This table covers 11 crystals that contain bismuth. For each crystal it gives the minimum optical phonon frequency and longitudinal speed of sound. The values come from calculations with PET-OMat-S, run in UPET.

```
crystal                     min. optical phonon at Γ (cm⁻¹)  longitudinal speed of sound (km/s)
FeBiTe3 (cubic perovskite)                          −101.75                                2.85
Ga2In2Bi3As (Pmm2)                                    20.95                                3.00
InBi (P4/nmm)                                         30.83                                2.51
LaZnAuBi2 (P3m1)                                      43.88                                2.68
BaCaMg4Bi4 (P2/m)                                     45.24                                3.24
SrLaBi (I4/mmm)                                       49.88                                2.95
Cu3Bi (Pmmn)                                          58.00                                3.52
NbMnBi2 (P-3m1)                                       92.82                                2.98
Li2NbBiO6 (R-3)                                      118.29                                6.05
CaCuBi (half-Heusler)                                118.38                                3.56
Na3BiO4 (I-42m)                                      135.26                                3.93
```

Na3BiO4 has the highest minimum optical phonon frequency in the table, at 135.26 cm⁻¹. FeBiTe3 has the lowest, at −101.75 cm⁻¹. In most cases, the crystal with the higher minimum optical phonon frequency also has the higher longitudinal speed of sound.

InBi and FeBiTe3 form an exception. InBi has the higher minimum optical phonon frequency of the two, with 30.83 cm⁻¹ against −101.75 cm⁻¹. Its longitudinal speed of sound, however, is lower, with 2.51 km/s against 2.85 km/s. The comparison of LaZnAuBi2 with Ga2In2Bi3As also runs against the tendency. The minimum optical phonon frequency is 43.88 cm⁻¹ for LaZnAuBi2 and 20.95 cm⁻¹ for Ga2In2Bi3As, so it is higher for LaZnAuBi2. The longitudinal speed of sound is 2.68 km/s for LaZnAuBi2 and 3.00 km/s for Ga2In2Bi3As, so it is lower for LaZnAuBi2.

The table lists imaginary phonon frequencies as negative numbers. Any negative entry therefore signals an imaginary mode. Such a mode tells us that the structure is not stable in this form.